The table lists the band gap, mean nearest-neighbour distance and density of 8 crystals that contain selenium, calculated with WC in SIESTA 5.4.2.

| crystal | structure | band gap (eV) | mean nearest-neighbour distance (Å) | density (g/cm³) |
|---|---|---|---|---|
| Zn5SeS4 | Cm | 1.947 | 2.3437 | 4.4 |
| Zn4HgSe2S3 | Cm | 0.201 | 2.3853 | 5.4 |
| TlCuSe2 | I-42d | 0.000 | 2.4977 | 6.8 |
| BaLiAgGeSe4 | I-4 | 0.627 | 2.5789 | 5.2 |
| MgSe | zinc blende | 2.577 | 2.5893 | 3.2 |
| MgSe | NiAs type | 2.310 | 2.7553 | 4.1 |
| ZnHg2TeSe2 | Immm | 0.000 | 2.7791 | 9.1 |
| Cd2TeSe | P4/mmm | 0.000 | 2.9230 | 7.2 |

On the whole, a larger band gap goes with a lower density.

As a rule, WC underestimates band gaps relative to measurement.